Crystals that contain magnesium, with calculated volume per atom, minimum optical phonon frequency, Young's modulus and maximum zone-centre phonon frequency without LO shift

The volume per atom, minimum optical phonon frequency, Young's modulus and maximum zone-centre phonon frequency without LO shift listed here for 9 crystals that contain magnesium are calculated values. We obtained them with SevenNet-0 in SevenNet.

```
crystal     structure  volume per atom (Å³)  min. optical phonon at Γ (cm⁻¹)  Young's modulus (GPa)  max. phonon at Γ, no LO shift (cm⁻¹)
MgHfZnSe4        C2/m                 24.22                              -84                  33.40                                 326.1
MgHgO2         Pmn2_1                 14.95                               17                  65.67                                 518.2
SrYbMg4Bi4       C2/m                 31.82                               26                  25.90                                 217.9
MgZn5Se3S3       P3m1                 22.39                               33                  64.16                                 322.4
MgZnCd2O4         R3m                 14.61                               42                  74.25                                 549.3
CaMg2CdSe4         Cm                 29.77                               46                  35.13                                 258.0
Ba2MgS3           P-6                 38.89                               62                  36.59                                 346.5
MgZn3Cd2O6       C222                 13.82                               81                  86.97                                 508.9
MgZnO2           P3m1                 12.31                               82                 118.10                                 576.0
```

The largest volume per atom here is that of Ba2MgS3, 38.89 Å³, and the smallest is that of MgZnO2, 12.31 Å³. As a rule, the Young's modulus is lower where the volume per atom is larger. This is a tendency, not a strict law. Compare Ba2MgS3 with MgHfZnSe4. Although Ba2MgS3 has the larger volume per atom (38.89 Å³, against 24.22 Å³), its Young's modulus of 36.59 GPa is higher than the 33.40 GPa of MgHfZnSe4.

The phonon frequencies below follow the usual convention: a negative number denotes an imaginary frequency. Any structure with one is not stable in the form shown.